Density of states near the Fermi level, mean nearest-neighbour distance and work function for a set of films with (100) faces

We report here the density of states near the Fermi level, mean nearest-neighbour distance and work function of 8 films with (100) faces. Each value comes from a PBE calculation run in GPAW.

| crystal | crystal structure | film | DOS within 0.2 eV of the Fermi level (states/eV per atom) | mean nearest-neighbour distance (Å) | work function (eV) |
|---|---|---|---|---|---|
| GaSn(100) | – | 11 Å, Sn at the surface | 0.503 | 2.895 | 4.034 |
| MgZn(100) | – | 8 Å, Mg at the surface | 0.403 | 2.758 | 3.486 |
| SiSn(100) | I-4m2 | 8.0 Å | 0.436 | 2.746 | 4.250 |
| NbW2Mo2(100) | – | 13 Å, Nb at the surface | 0.777 | 2.699 | 3.642 |
| TaPd3(100) | I4/mmm | 7.9 Å | 0.840 | 2.663 | 4.684 |
| Ti2SiSn(100) | Pmn2_1 | 5.7 Å | 0.752 | 2.651 | 4.159 |
| Rh3Ge2As(100) | – | 9 Å, As at the surface | 0.618 | 2.451 | 4.753 |
| CsO2(100) | I4/mmm | 4.5 Å | 2.089 | 1.889 | 3.512 |

The mean nearest-neighbour distance ranges from 1.889 Å for CsO2(100) to 2.895 Å for GaSn(100). When the crystals are compared pairwise, the one with the larger mean nearest-neighbour distance mostly has the lower density of states near the Fermi level. Not every pair follows the rule. For NbW2Mo2(100) the mean nearest-neighbour distance is 2.699 Å and for Rh3Ge2As(100) it is 2.451 Å, yet the density of states near the Fermi level of NbW2Mo2(100) (0.777 states/eV per atom) is higher than that of Rh3Ge2As(100) (0.618 states/eV per atom).